This entry records Poisson's ratio, longitudinal speed of sound, Young's modulus and transverse speed of sound for 13 crystals that contain aluminium. None of the values are measured: each comes from a PET-OMat-S calculation in UPET.

| crystal | Poisson's ratio | longitudinal speed of sound (km/s) | Young's modulus (GPa) | transverse speed of sound (km/s) |
|---|---|---|---|---|
| VAlO3 (cubic perovskite) | 0.2963 | 8.507 | 235.3 | 4.577 |
| Ti4AlGeC2 (P-6m2) | 0.1962 | 7.786 | 261.5 | 4.787 |
| HfTi3AlN3 (P-6m2) | 0.2183 | 7.276 | 312.4 | 4.368 |
| AlGa2In3N6 (P31m) | 0.2660 | 6.335 | 194.8 | 3.577 |
| Al2NiRh (P4/mmm) | 0.3132 | 6.223 | 193.1 | 3.245 |
| AlCo3Cu (P2/m) | 0.3061 | 5.695 | 180.8 | 3.011 |
| Al3Cu3Ru4 (C2/m) | 0.3303 | 5.654 | 183.1 | 2.846 |
| AlNiCu (Imm2) | 0.3659 | 5.493 | 119.3 | 2.526 |
| AlGaIn2SeS5 (P1) | 0.3459 | 4.904 | 68.0 | 2.380 |
| Al2TeS (P4/mmm) | 0.3022 | 4.792 | 68.9 | 2.551 |
| Al2GaSb2As (Imm2) | 0.2464 | 4.588 | 77.4 | 2.662 |
| Al3GaSb4 (P-43m) | 0.2515 | 4.463 | 72.6 | 2.572 |
| AlCoAg2 (R-3m) | 0.3731 | 4.377 | 85.4 | 1.969 |

- Poisson's ratio runs from 0.1962 for Ti4AlGeC2 up to 0.3731 for AlCoAg2.
- Transverse speed of sound and Poisson's ratio broadly run against each other here: a higher transverse speed of sound usually comes with a lower Poisson's ratio.
- Al2NiRh goes against this: its transverse speed of sound is higher than that of Al3GaSb4 (3.245 km/s against 2.572 km/s), yet its Poisson's ratio is higher (0.3132 against 0.2515).